**Fermi velocity and volume per atom for a set of crystals that contain tellurium**

This table summarizes Fermi velocity and volume per atom of 6 crystals that contain tellurium, as computed at the PBEsol level with VASP 6.6.1.

| crystal | structure | mean Fermi velocity (×10⁵ m/s) | volume per atom (Å³) |
|---|---|---|---|
| CrCdTe2 | R3m | 3.58 | 31.4 |
| Zn2TeSe | P-6m2 | 5.64 | 20.7 |
| PtTe2 | CdI2 type | 5.82 | 24.3 |
| CsGaTeO | Pmm2 | 9.11 | 28.8 |
| ZnCuTe2 | P3m1 | 4.83 | 26.0 |
| CrNiTe2 | P-3m1 | 3.91 | 18.9 |

With 31.4 Å³, the volume per atom of CrCdTe2 is the largest in the set. At the other end, CrNiTe2 has 18.9 Å³. We see no systematic dependence of volume per atom on Fermi velocity here.